### A table of lattice parameter a, formation energy and density for crystals of space group Pc that contain germanium

Listed in the table are the lattice parameter a, formation energy and density of 9 crystals of space group Pc that contain germanium, computed with MACE-MPA-0 using the MACE 0.3.16 code. The mean atomic mass, by contrast, is not a result of the calculations. It can be found from the formula.

| crystal | a (Å) | formation energy (eV/atom) | mean atomic mass (u) | density (g/cm³) |
|---|---|---|---|---|
| YTaSiGe | 7.617 | -0.463 | 93 | 8.3 |
| Zn2SiGeSb4 | 7.090 | 0.014 | 90 | 5.2 |
| Cd2GeSnAsP3 | 7.179 | -0.068 | 73 | 4.7 |
| Zn2SiGeAs4 | 6.607 | -0.184 | 66 | 4.8 |
| Si6GeSn4C | 5.899 | 0.187 | 61 | 4.5 |
| Ti2SiGe3 | 6.129 | -0.443 | 57 | 6.1 |
| Zn2SiGeP4 | 6.319 | -0.275 | 44 | 3.7 |
| Zn2SiGeN4 | 5.171 | -0.541 | 36 | 5.3 |
| AlGaGeO5 | 5.823 | -2.309 | 31 | 4.2 |

A higher mean atomic mass and a larger lattice parameter a tend to go together in these crystals, even if not every crystal fits the pattern. Si6GeSn4C and Zn2SiGeP4 are an example that does not fit. Although the mean atomic mass of Si6GeSn4C is higher (61 u, versus 44 u for Zn2SiGeP4), its lattice parameter a is smaller (5.899 Å, versus 6.319 Å). Of all the crystals in the table, YTaSiGe has the largest lattice parameter a, at 7.617 Å, and Zn2SiGeN4 the smallest lattice parameter a, at 5.171 Å.